VASP calculations with r2SCAN provided the band gap, density and mean nearest-neighbour distance of the 10 crystals of space group P-43m that contain selenium in the table.

```
crystal    band gap (eV)  density (g/cm³)  mean nearest-neighbour distance (Å)
Hg4Te3Se           0.000              7.7                               2.7656
Cd4Te3Se           1.013              5.6                               2.7456
Na3YZnSe4          2.059              3.6                               2.6823
MgCd3Se4           1.562              5.0                               2.6052
Zn4Te3Se           1.574              5.5                               2.5525
Mg4Se3S            3.405              3.0                               2.5074
Zn4Se3S            2.024              5.0                               2.3922
Zn3BeSe4           2.479              5.1                               2.3375
MgBe3Se4           3.246              3.9                               2.3046
ZnBe3Se4           3.169              4.6                               2.2771
```

A larger mean nearest-neighbour distance tends to accompany a smaller band gap, though not in every case. Although Na3YZnSe4 has a larger mean nearest-neighbour distance than Zn4Te3Se (2.6823 Å and 2.5525 Å), its band gap of 2.059 eV is larger than the 1.574 eV of Zn4Te3Se. The tendency is also not followed by Mg4Se3S relative to Zn3BeSe4: with a larger mean nearest-neighbour distance (2.5074 Å as opposed to 2.3375 Å), Mg4Se3S has a larger band gap (3.405 eV as opposed to 2.479 eV). The mean nearest-neighbour distance ranges from 2.2771 Å for ZnBe3Se4 to 2.7656 Å for Hg4Te3Se. In the series Zn4Te3Se 2.5525 Å, Cd4Te3Se 2.7456 Å, Hg4Te3Se 2.7656 Å, in which one element is replaced by the next member of its group, the mean nearest-neighbour distance rises at each step.